**Table of ionisation energy and band gap for films that contain silicon**

Ionisation energy and band gap, calculated with PBEsol in VASP, for 6 films that contain silicon. Values are below. Structures were relaxed beforehand with a different method, LDA.

```json
[
  {"crystal": "SiO2(001)", "crystal structure": "P4_12_12", "film": "8.6 Å", "ionisation energy (eV)": 7.944, "band gap (eV)": 3.67},
  {"crystal": "SiGeO4(100)", "crystal structure": "Pmn2_1", "film": "6.9 Å", "ionisation energy (eV)": 6.832, "band gap (eV)": 1.26},
  {"crystal": "ZrSi3O8(100)", "crystal structure": "Cmmm", "film": "8.9 Å", "ionisation energy (eV)": 6.744, "band gap (eV)": 1.98},
  {"crystal": "MgSiO3(11-20)", "crystal structure": "R-3", "film": "7.1 Å", "ionisation energy (eV)": 6.651, "band gap (eV)": 3.62},
  {"crystal": "Si3Ge(100)", "crystal structure": "C2/m", "film": "12.6 Å, H-capped", "ionisation energy (eV)": 4.623, "band gap (eV)": 0.72},
  {"crystal": "Si2Ge3Sn(010)", "crystal structure": "Imm2", "film": "6.0 Å, H-capped", "ionisation energy (eV)": 4.215, "band gap (eV)": 0.97}
]
```

Band gap runs from 0.72 eV for Si3Ge(100) up to 3.67 eV for SiO2(001). Trend: larger band gap, higher ionisation energy. It holds for most rows, not all. Not all pairs follow. For MgSiO3(11-20), band gap is 3.62 eV and ionisation energy is 6.651 eV. For SiGeO4(100), band gap is 1.26 eV and ionisation energy is 6.832 eV. So the larger band gap comes with the lower ionisation energy here. Mean band gap for the 3 crystals that contain germanium: 0.98 eV. For the rest: 3.09 eV.